Given below are density, band gap and mean nearest-neighbour distance of 12 crystals of space group P-6m2 that contain fluorine, as calculated with PBE using VASP. Mean atomic masses are taken from the formulas, not from the calculations.

| crystal | density (g/cm³) | band gap (eV) | mean atomic mass (u) | mean nearest-neighbour distance (Å) |
|---|---|---|---|---|
| KSrCO3F | 2.92 | 4.1 | 29.39 | 1.85 |
| ScHfN2F | 6.71 | 0.0 | 54.09 | 2.09 |
| HfGaN2F | 7.88 | 1.5 | 59.05 | 1.99 |
| CsRbMg2F6 | 3.52 | 6.4 | 38.10 | 2.24 |
| KPbCO3F | 4.43 | 3.2 | 46.47 | 1.87 |
| HfAlN2F | 7.18 | 1.9 | 50.50 | 1.94 |
| KCdCO3F | 3.72 | 1.7 | 32.93 | 1.78 |
| HfInN2F | 7.89 | 0.6 | 68.06 | 2.14 |
| Hg2AsF | 8.34 | 0.0 | 123.78 | 2.65 |
| Cd2AsF | 5.58 | 0.0 | 79.69 | 2.63 |
| Cs3Br2F | 3.77 | 4.2 | 96.26 | 3.45 |
| KMgCO3F | 2.61 | 3.6 | 20.34 | 1.69 |

A larger band gap mostly goes with a lower density here. Compare HfGaN2F (band gap 1.5 eV, density 7.88 g/cm³) with Cd2AsF (band gap 0.0 eV, density 5.58 g/cm³). HfGaN2F has the larger band gap, yet the higher density. The band gap decreases at each step down the group: HfAlN2F 1.9 eV, HfGaN2F 1.5 eV, HfInN2F 0.6 eV.